Calculations with r2SCAN+D3(BJ)-ATM in the unnamed plane-wave code provided the density of states near the Fermi level and energy above the bulk of 7 sheets that contain sulfur, which are summarized in the table below.

```
crystal             form  DOS within 0.2 eV of the Fermi level (states/eV per atom)  energy above the bulk (J/m²)
TaSnS4          2 layers                                                       0.39                         0.278
TaWS4       single layer                                                       0.35                         0.351
ReMoS4          2 layers                                                       0.51                         0.343
VWS4            2 layers                                                       0.43                         0.373
Nb2PdSe2S4      2 layers                                                       0.17                         0.342
NbSnS4          3 layers                                                       0.44                         0.287
TaS2            2 layers                                                       0.73                         0.332
```

The highest energy above the bulk in the table belongs to VWS4, at 0.373 J/m², and the lowest to TaSnS4, at 0.278 J/m². In this table, the energy above the bulk and the density of states near the Fermi level show no clear relation to each other. Although ReMoS4 and Nb2PdSe2S4 are very close in energy above the bulk, at 0.343 J/m² and 0.342 J/m², their values of the density of states near the Fermi level, 0.51 states/eV per atom and 0.17 states/eV per atom, are clearly apart.